The following table gives ionisation energy, minimum direct gap and mean nearest-neighbour distance for 10 sheets that contain sulfur. Each value is a calculated one. The method is LDA, and the program is GPAW.

| crystal | form | ionisation energy (eV) | minimum direct gap (eV) | mean nearest-neighbour distance (Å) |
|---|---|---|---|---|
| Cu2WS4 | single layer | 5.876 | 2.004 | 2.23 |
| WS2 | 5 layers | 5.279 | 1.903 | 2.38 |
| PtS2 | 4 layers | 5.346 | 0.896 | 2.37 |
| SnS2 | turned 180°, S over a deeper S | 6.812 | 1.555 | 2.55 |
| HfS2 | 5 layers | 6.323 | 1.651 | 2.51 |
| ZrHf4S10 | single layer | 6.422 | 0.995 | 2.51 |
| ZrS2 | parallel, S over Zr | 6.452 | 1.525 | 2.53 |
| GaSBr | single layer | 6.375 | 1.398 | 2.43 |
| ZrSn2S6 | single layer | 6.708 | 1.292 | 2.53 |
| MoTeS | 2 layers | 6.104 | 1.440 | 2.49 |

In most cases, a larger mean nearest-neighbour distance comes with a higher ionisation energy. WS2 and Cu2WS4 break the pattern. The mean nearest-neighbour distance is 2.38 Å for WS2 and 2.23 Å for Cu2WS4. The ionisation energy is 5.279 eV for WS2 and 5.876 eV for Cu2WS4, so that of WS2 is lower.